## Computed band gaps across crystals that contain oxygen

Calculated band gaps are given for 11 crystals that contain oxygen, using optB86b-vdW as implemented in VASP 6.6.1. Prior to these calculations, the geometries were relaxed using PBE. Unlike the other columns, the mean atomic mass comes from the formula alone.

| crystal | structure | band gap (eV) | mean atomic mass (u) |
|---|---|---|---|
| ZrSiO4 | P2_1 | 4.5 | 31 |
| HfSnO4 | I4_1md | 2.0 | 60 |
| BaTiO3 | P4mm | 1.8 | 47 |
| RbO | Immm | 1.7 | 51 |
| ZrHfSi2O8 | Cmmm | 1.6 | 38 |
| Mg4As2O9 | P-3 | 1.5 | 26 |
| SrSnO3 | cubic perovskite | 1.0 | 51 |
| BaSrRu2O6 | P4/mmm | 0.0 | 52 |
| Ga2CO | P3m1 | 0.0 | 42 |
| NiO | rock salt | 0.0 | 37 |
| SrCuO2 | Cmcm | 0.0 | 46 |

On average, band gap is 0.3 eV for the 3 crystals that contain strontium and 1.6 eV for the rest. Within this table, mean atomic mass gives little indication of band gap.